## Computed formation energy, maximum zone-centre phonon frequency without LO shift, mean nearest-neighbour distance and minimum optical phonon frequency of crystals that contain aluminium

For 9 crystals that contain aluminium I ran PBE calculations in VASP. The table gives the resulting formation energy, maximum zone-centre phonon frequency without LO shift, mean nearest-neighbour distance and minimum optical phonon frequency.

| crystal | structure | formation energy (eV/atom) | max. phonon at Γ, no LO shift (cm⁻¹) | mean nearest-neighbour distance (Å) | min. optical phonon at Γ (cm⁻¹) |
|---|---|---|---|---|---|
| ZnAl2Pd | Heusler | −0.30 | 223 | 2.69 | 78.97 |
| LiAl | Fd-3m | −0.19 | 359 | 2.75 | 266.73 |
| AlGaIn2Se6 | P-6m2 | −0.46 | 331 | 2.61 | −119.92 |
| BaLaTiAlO6 | F-43m | −3.17 | 740 | 2.11 | −114.39 |
| Al3Ga2AsP4 | R3m | −0.51 | 438 | 2.39 | 59.67 |
| Al3In2As4P | Cm | −0.39 | 401 | 2.48 | 53.05 |
| AlGaAu | half-Heusler | −0.33 | 213 | 2.64 | 148.11 |
| Sc4AlN5 | C2/m | −1.71 | 643 | 2.19 | 190.97 |
| YSc2AlN4 | Cm | −1.55 | 629 | 2.15 | 166.94 |

A higher formation energy tends to go with a larger mean nearest-neighbour distance, though not in every case. Al3In2As4P and AlGaIn2Se6 go against this. Al3In2As4P has the higher formation energy (−0.39 eV/atom against −0.46 eV/atom), yet its mean nearest-neighbour distance is smaller: 2.48 Å against 2.61 Å. LiAl has the highest formation energy in the table, −0.19 eV/atom. BaLaTiAlO6 has the lowest, −3.17 eV/atom.

In this table I list a negative frequency where the mode is imaginary. An imaginary mode means the structure is not stable in this form.